Using MACE 0.3.16 at the MACE-MPA-0 level, I obtained the Debye temperature and density of 16 crystals of space group Pm, as listed below.

<table>
<tr><th>crystal</th><th>elastic Debye temperature (K)</th><th>density (g/cm³)</th></tr>
<tr><td>TiNiPt2Si4</td><td>350.3</td><td>8.650</td></tr>
<tr><td>Zn2CdSnO4</td><td>197.8</td><td>6.024</td></tr>
<tr><td>NiPdIr2SiGe3</td><td>320.3</td><td>10.920</td></tr>
<tr><td>Co2NiPtSi4</td><td>462.6</td><td>7.930</td></tr>
<tr><td>K2Y2S3O</td><td>327.3</td><td>3.142</td></tr>
<tr><td>Ti2V2Si3Ge</td><td>570.4</td><td>5.178</td></tr>
<tr><td>SnPbTeS</td><td>140.2</td><td>6.204</td></tr>
<tr><td>Zr2TiWSi4</td><td>477.0</td><td>6.846</td></tr>
<tr><td>Fe6Ni2As3P</td><td>333.8</td><td>8.017</td></tr>
<tr><td>ScZrAg3Hg3</td><td>182.5</td><td>10.786</td></tr>
<tr><td>CrInH2O4</td><td>608.9</td><td>5.226</td></tr>
<tr><td>Al3P2N</td><td>554.0</td><td>2.608</td></tr>
<tr><td>Ni3IrSiGe3</td><td>357.0</td><td>9.161</td></tr>
<tr><td>Al2In2BiP3</td><td>229.3</td><td>4.684</td></tr>
<tr><td>Ni3PdSi4</td><td>469.3</td><td>6.424</td></tr>
<tr><td>MgZn5TeSe3S2</td><td>254.9</td><td>4.494</td></tr>
</table>

I looked for a connection between the density and the Debye temperature but see none that is clear. Split into two groups, the table gives a mean density of 8.517 g/cm³ for the 6 crystals that contain nickel and 5.519 g/cm³ for all others.